This entry collects 11 point defects in crystals that contain iron. For each one I list the maximum atomic spin moment and density of states near the Fermi level, calculated in the unnamed code at the r2SCAN level.

```
crystal     crystal structure                            defect  max. spin moment of an atom (μB)  DOS within 0.4 eV of the Fermi level (states/eV per atom)
MnAl2FeRh4             P4/mmm        Co-doped, cell of 32 atoms                               3.9                                                      0.233
Cr2FeS4                spinel  S interstitial, cell of 29 atoms                               3.3                                                      0.249
FeGe2                  I4/mcm        Sb-doped, cell of 24 atoms                               2.1                                                      0.413
Ga4FeCo3               P4/mmm        Hg-doped, cell of 32 atoms                               2.8                                                      0.526
ScFeGe                  P-62m        Cr-doped, cell of 27 atoms                               2.9                                                      0.528
Fe6Co6NiPt               P4mm                          8.33% Ru                               3.1                                                      0.587
FeNi3              Cu3Au type         W-doped, cell of 32 atoms                               3.2                                                      0.657
FePt3                  P4/mmm        Ni-doped, cell of 32 atoms                               3.6                                                      0.699
FePd3              Cu3Au type                          12.5% Ni                               3.6                                                      0.774
Fe                        fcc                          6.25% Co                               2.9                                                      0.873
Fe3Co5Pd2                P3m1                          16.7% Al                               3.0                                                      0.889
```

The maximum atomic spin moment runs from 2.1 μB for Sb-doped FeGe2 up to 3.9 μB for Co-doped MnAl2FeRh4. The maximum atomic spin moment does not follow the density of states near the Fermi level in any obvious way here.